## Results for films with (001) faces: work function, density of states near the Fermi level and surface energy

Each row gives work function, density of states near the Fermi level and surface energy for one of 11 films with (001) faces. The values come from PBE calculations in GPAW 26.7.0.

\begin{tabular}{lrrrrr}
\hline
crystal & crystal structure & film & work function (eV) & DOS within 0.2 eV of the Fermi level (states/eV per atom) & surface energy (J/m²) \\
\hline
Co(001) & Fd-3m & 4.3 Å & 3.146 & 1.362 & 3.29 \\
PdSbS(001) & P2\_13 & 6.3 Å & 4.787 & 0.507 & 0.44 \\
Ti2N(001) & I4\_1/amd & 11.1 Å & 3.535 & 0.621 & 1.88 \\
TiSi(001) & Pnma & 12.5 Å & 4.064 & 0.802 & 2.42 \\
Zr2TiC3(001) & Immm & 19.5 Å & 3.123 & 0.260 & 3.18 \\
In2B(001) & Pnnm & 5.7 Å & 3.893 & 0.355 & 0.64 \\
YSb(001) & rock salt & 15.5 Å & 4.124 & 0.118 & 0.53 \\
Al4Cu(001) & C2/m & 11.9 Å & 4.256 & 0.402 & 0.95 \\
Na(001) & Pm-3n & 4.1 Å & 2.631 & 0.985 & 0.25 \\
RhO2(001) & rutile & 9.3 Å & 5.468 & 0.745 & 1.81 \\
Zr3CN2(001) & I4/mmm & 14.0 Å & 2.479 & 0.275 & 1.16 \\
\hline
\end{tabular}

Of all crystals listed, Co(001) has the highest surface energy (3.29 J/m²) and Na(001) the lowest (0.25 J/m²). No clear link between the density of states near the Fermi level and the surface energy is seen here. The 3 crystals that contain titanium have a mean surface energy of 2.49 J/m². The others have a mean of 1.13 J/m².